A table of crystals of space group R3m with formation energy and minimum optical phonon frequency

Here are 16 crystals of space group R3m. We calculated their formation energy and minimum optical phonon frequency with PBEsol, using VASP 6.6.1.

```
crystal      formation energy (eV/atom)  min. optical phonon at Γ (cm⁻¹)
YScIn2N4                          -0.90                               89
ZnIn4P4S                          -0.29                               37
Al5Sb3P2                          -0.21                               40
NaBiPI                            -0.54                               56
ZnBe3Se2S2                        -0.84                               60
CsS3Cl                            -0.40                             -106
MgCd4Te2Se3                       -0.59                               22
CuSiAsS                           -0.30                               71
CdSnBiP                            0.03                               35
Mg2BeCd2Te5                       -0.49                               21
ZrNbC                             -0.57                              180
GaAsO3                            -1.54                              183
KNbO3                             -2.65                              179
MgCdSe2                           -0.88                               42
ScAl2InN4                         -1.06                              123
Sc3AlInN5                         -1.43                              102
```

Which crystal has the highest formation energy? That's CdSnBiP, at 0.03 eV/atom. The lowest belongs to KNbO3, at -2.65 eV/atom. Put the formation energy next to the minimum optical phonon frequency. Mostly, when one goes up, the other goes down. Here's an exception. The formation energy of CuSiAsS, -0.30 eV/atom, is higher than the -0.59 eV/atom of MgCd4Te2Se3. Even so, the minimum optical phonon frequency of CuSiAsS is higher: 71 cm⁻¹, where MgCd4Te2Se3 has 22 cm⁻¹. Mean formation energy: -0.25 eV/atom for the 4 crystals that contain phosphorus, -0.97 eV/atom for the others.

Let's read the phonon table. Any frequency below zero is an imaginary frequency. When one shows up, this form of the structure is not stable. Keep this in mind: some of these crystals exist only on paper. Calculations of this kind do not show which ones can be made.